## Crystals that contain cobalt: maximum atomic spin moments

For 10 crystals that contain cobalt, the maximum atomic spin moments were calculated with r2SCAN using the unnamed plane-wave code. The results are collected in the following table. The column for mean atomic mass requires no calculation of the kind described above. It is determined by the formula.

| crystal | mean atomic mass (u) | max. spin moment of an atom (μB) |
|---|---|---|
| Sc2FeCoO6 (R3) | 30 | 3.89 |
| Ti2CoNiO6 (R3) | 31 | 2.52 |
| Al2Co3GeO8 (Imm2) | 31 | 2.44 |
| Be3CoO4 (I-42m) | 19 | 2.35 |
| FeCo3Si2 (C2/m) | 48 | 2.01 |
| Nb2AlCo7Mo3 (R3m) | 70 | 1.98 |
| CoNi3 (Cu3Au type) | 59 | 1.95 |
| AlGaCo2Cu2Ru2 (P4mm) | 68 | 1.44 |
| HfCo (CsCl type) | 119 | 1.41 |
| TaAlCo2 (P4/mmm) | 81 | 1.18 |

Of the crystals in the table, Sc2FeCoO6 has the largest maximum atomic spin moment (3.89 μB) and TaAlCo2 the smallest (1.18 μB). A higher mean atomic mass generally goes together with a smaller maximum atomic spin moment in this table. Ti2CoNiO6 and Be3CoO4 run against this tendency. Ti2CoNiO6 has the higher mean atomic mass of the two (31 u against 19 u), yet its maximum atomic spin moment is larger (2.52 μB against 2.35 μB). Of the crystals in the table, 4 contain oxygen. Their mean maximum atomic spin moment is 2.80 μB, while that of the other crystals is 1.66 μB.